Each of the 14 point defects in crystals that contain copper in the table was calculated with r2SCAN in VASP, and the rows give the resulting substitution energy and density of states near the Fermi level.

| crystal | crystal structure | defect | substitution energy (eV) | DOS within 0.4 eV of the Fermi level (states/eV per atom) |
|---|---|---|---|---|
| V3Cu2 | I4/mmm | Zn-doped, cell of 25 atoms | -0.132 | 0.717 |
| Cu3BiSe4 | I-42m | W-doped, cell of 32 atoms | 0.372 | 0.473 |
| LuCu5 | F-43m | Zn-doped, cell of 24 atoms | -0.223 | 0.452 |
| Al12CuRu | Amm2 | Ga-doped, cell of 56 atoms | 0.292 | 0.388 |
| CuRh2Si | Heusler | Zn-doped, cell of 32 atoms | -0.700 | 0.349 |
| La2Al7Cu | P4mm | Ag-doped, cell of 40 atoms | 0.195 | 0.344 |
| Cu4Pd | C2/m | Ni-doped, cell of 30 atoms | 0.524 | 0.330 |
| Al3Cu | P4/mmm | In-doped, cell of 32 atoms | 0.799 | 0.323 |
| Al4CuPt | R-3m | Ge-doped, cell of 24 atoms | 0.686 | 0.320 |
| Cu3Pd | Cu3Au type | Ag-doped, cell of 32 atoms | 0.633 | 0.305 |
| CaCu2O3 | Pmmn | Sr-doped, cell of 48 atoms | 0.314 | 0.266 |
| Sr2Cu3O5 | Cmmm | In-doped, cell of 40 atoms | -0.867 | 0.203 |
| SrCu4As2 | R-3m | Se-doped, cell of 28 atoms | -0.060 | 0.198 |
| CaCuO2 | P4/mmm | In-doped, cell of 32 atoms | -0.420 | 0.150 |

The density of states near the Fermi level spans from 0.150 states/eV per atom for In-doped CaCuO2 to 0.717 states/eV per atom for Zn-doped V3Cu2. Between the substitution energy and the density of states near the Fermi level, no consistent trend can be seen here. Splitting the table into the 3 crystals that contain oxygen and the rest gives mean density of states near the Fermi level values of 0.206 states/eV per atom and 0.382 states/eV per atom. In these calculations the defects carry no charge. The energies assume that atoms are exchanged with the pure elements.